### Crystals of space group Cm that contain nitrogen: maximum zone-centre phonon frequency without LO shift, transverse speed of sound and longitudinal speed of sound

The table below lists the maximum zone-centre phonon frequency without LO shift, transverse speed of sound and longitudinal speed of sound of 12 crystals of space group Cm that contain nitrogen, all calculated with MACE-MPA-0 in MACE.

```
crystal      max. phonon at Γ, no LO shift (cm⁻¹)  transverse speed of sound (km/s)  longitudinal speed of sound (km/s)
Zr2Hf3TiN6                                 514.68                               3.6                                 6.6
ScInN2                                     546.99                               4.0                                 7.0
HfTi3VN5                                   592.12                               4.3                                 7.6
Ta5VN3                                     557.46                               2.8                                 5.6
Al3GaIn2N6                                 745.91                               4.1                                 7.3
AlGa3InAs4N                                465.54                               2.5                                 4.6
Zr4Hf2C3N3                                 610.35                               4.5                                 7.6
ZrNb2WN4                                   508.61                               3.5                                 6.9
Sc2AlGa3N6                                 624.25                               4.0                                 7.3
ScGa5N6                                    668.84                               3.9                                 6.9
Zr3Ti3MoN7                                 515.99                               4.0                                 7.7
Al2GaIn3N6                                 697.96                               3.5                                 6.3
```

The highest transverse speed of sound in the table belongs to Zr4Hf2C3N3, at 4.5 km/s, and the lowest to AlGa3InAs4N, at 2.5 km/s. The longitudinal speed of sound and the transverse speed of sound tend to rise together: a higher longitudinal speed of sound mostly goes with a higher transverse speed of sound. One case running against this is Zr3Ti3MoN7, whose longitudinal speed of sound (7.7 km/s) exceeds that of Al3GaIn2N6 (7.3 km/s) while its transverse speed of sound (4.0 km/s) is lower than that of Al3GaIn2N6 (4.1 km/s).